**Computed longitudinal speed of sound and bulk modulus for crystals that contain calcium**

This table contains longitudinal speed of sound and bulk modulus of 14 crystals that contain calcium, computed at the MACE-MPA-0 level with MACE.

```
crystal             longitudinal speed of sound (km/s)  bulk modulus (GPa)
Ca2ScRuO6 (C2/m)                                  7.33               149.9
Ca2PtRhO6 (C2/m)                                  5.82               143.2
CaLu2CrO6 (R-3)                                   5.16               114.9
CaNbVO6 (P-1)                                     6.17                83.8
CaCd3C4O12 (P-1)                                  5.30                78.6
CaCoSO (Cmcm)                                     5.46                76.5
Ca3CdC4O12 (P-1)                                  6.11                75.1
SrCaC2O6 (R-3)                                    5.88                68.3
CaMn4ZnSe8 (F-43m)                                3.80                56.1
SrCa2PbO (P4/mmm)                                 4.37                50.0
Ba2CaAs2 (Cmc2_1)                                 3.37                28.8
CsCaYTe3 (Cmcm)                                   2.52                16.2
Sr3Ca5 (I4/mmm)                                   3.42                15.4
BaCa3 (Fm-3m)                                     3.12                14.3
```

In general, the longitudinal speed of sound is higher where the bulk modulus is higher. Not all crystals follow this pattern. For CaLu2CrO6, the bulk modulus is 114.9 GPa and thus higher than the 75.1 GPa of Ca3CdC4O12, while the longitudinal speed of sound of CaLu2CrO6 (5.16 km/s) is lower than that of Ca3CdC4O12 (6.11 km/s).